# Computed effective hole mass, effective electron mass and band gap for crystals of space group C2/m

Using GLLB-SC in GPAW, effective hole mass, effective electron mass and band gap were calculated for 7 crystals of space group C2/m, and the table gives the results. The crystal structures were relaxed beforehand with another method, PBE+D3(BJ). Mean atomic masses are taken from the formula and are not results of the calculations.

```json
[
  {"crystal": "PtSnSe2S2", "hole mass (mₑ)": 0.39, "mean atomic mass (u)": 89.31, "electron mass (mₑ)": 0.441, "band gap (eV)": 0.52},
  {"crystal": "HfSnSe4", "hole mass (mₑ)": 0.40, "mean atomic mass (u)": 102.18, "electron mass (mₑ)": 0.634, "band gap (eV)": 0.88},
  {"crystal": "PtSnS4", "hole mass (mₑ)": 0.64, "mean atomic mass (u)": 73.67, "electron mass (mₑ)": 0.420, "band gap (eV)": 1.04},
  {"crystal": "AlAuCl4", "hole mass (mₑ)": 2.71, "mean atomic mass (u)": 60.96, "electron mass (mₑ)": 0.633, "band gap (eV)": 2.94},
  {"crystal": "CdHgBr4", "hole mass (mₑ)": 1.08, "mean atomic mass (u)": 105.44, "electron mass (mₑ)": 0.363, "band gap (eV)": 3.23},
  {"crystal": "CdHgCl4", "hole mass (mₑ)": 1.40, "mean atomic mass (u)": 75.80, "electron mass (mₑ)": 0.524, "band gap (eV)": 4.15},
  {"crystal": "Cd2HgCl6", "hole mass (mₑ)": 1.73, "mean atomic mass (u)": 70.90, "electron mass (mₑ)": 0.600, "band gap (eV)": 4.46}
]
```

Cd2HgCl6 shows the largest band gap here (4.46 eV), PtSnSe2S2 the smallest (0.52 eV). As a rule, a larger band gap goes with a larger effective hole mass in this table. Compare CdHgCl4 with AlAuCl4: CdHgCl4 has the larger band gap, 4.15 eV against 2.94 eV, and still its effective hole mass (1.40 mₑ) is smaller than that of AlAuCl4 (2.71 mₑ). On average, the band gap is 0.81 eV for the 3 crystals that contain tin and 3.70 eV for the others.